### The outward shift of the neighbours, maximum gap near the Fermi level and maximum shift of a host atom of point defects in crystals that contain zirconium

I used the unnamed code with r2SCAN+D3(BJ) to calculate the outward shift of the neighbours, maximum gap near the Fermi level and maximum shift of a host atom for 8 point defects in crystals that contain zirconium. The table gives the values I obtained.

<table>
<tr><th>crystal</th><th>crystal structure</th><th>defect</th><th>mean outward shift of neighbours (Å)</th><th>max. gap near the Fermi level (eV)</th><th>max. shift of a host atom (Å)</th></tr>
<tr><td>ZrHf3S8</td><td>C2/m</td><td>Zr-on-Hf antisite (site 1 of 2), cell of 24 atoms</td><td>0.02</td><td>1.203</td><td>0.0</td></tr>
<tr><td>Zr2TiSe4S2</td><td>P3m1</td><td>Se vacancy (site 4 of 4), cell of 35 atoms</td><td>0.02</td><td>0.314</td><td>0.0</td></tr>
<tr><td>ZrSeS</td><td>P3m1</td><td>S-on-Se antisite (site 1 of 3), cell of 36 atoms</td><td>-0.03</td><td>0.673</td><td>0.0</td></tr>
<tr><td>Zr2Hf3Se7S3</td><td>P3m1</td><td>Se-on-S antisite (site 3 of 3), cell of 45 atoms</td><td>0.04</td><td>0.556</td><td>0.1</td></tr>
<tr><td>ZrTiS4</td><td>P-3m1</td><td>Zr-on-Ti antisite, cell of 24 atoms</td><td>0.09</td><td>0.548</td><td>0.1</td></tr>
<tr><td>ZrSiC2</td><td>R3m</td><td>Si vacancy, cell of 63 atoms</td><td>0.45</td><td>0.871</td><td>0.5</td></tr>
<tr><td>ZrHfSn4Se4S8</td><td>Cm</td><td>S vacancy (site 8 of 8), cell of 35 atoms</td><td>0.02</td><td>0.740</td><td>0.7</td></tr>
<tr><td>ZrI2Cl2</td><td>P2/c</td><td>I vacancy, cell of 29 atoms</td><td>0.66</td><td>1.156</td><td>0.7</td></tr>
</table>

The outward shift of the neighbours ranges from -0.03 Å for the S-on-Se antisite in ZrSeS to 0.66 Å for the I vacancy in ZrI2Cl2. As far as I can see, the outward shift of the neighbours tends to be larger where the maximum shift of a host atom is larger, with some exceptions. I noticed at least one case that does not fit. With 0.7 Å, the maximum shift of a host atom of the S vacancy in ZrHfSn4Se4S8 is larger than the 0.1 Å of the Zr-on-Ti antisite in ZrTiS4, but the outward shift of the neighbours of the S vacancy in ZrHfSn4Se4S8 is smaller, at 0.02 Å against 0.09 Å. Averaged over the 4 crystals that contain selenium, the outward shift of the neighbours is 0.01 Å. For the remaining crystals the average is 0.30 Å.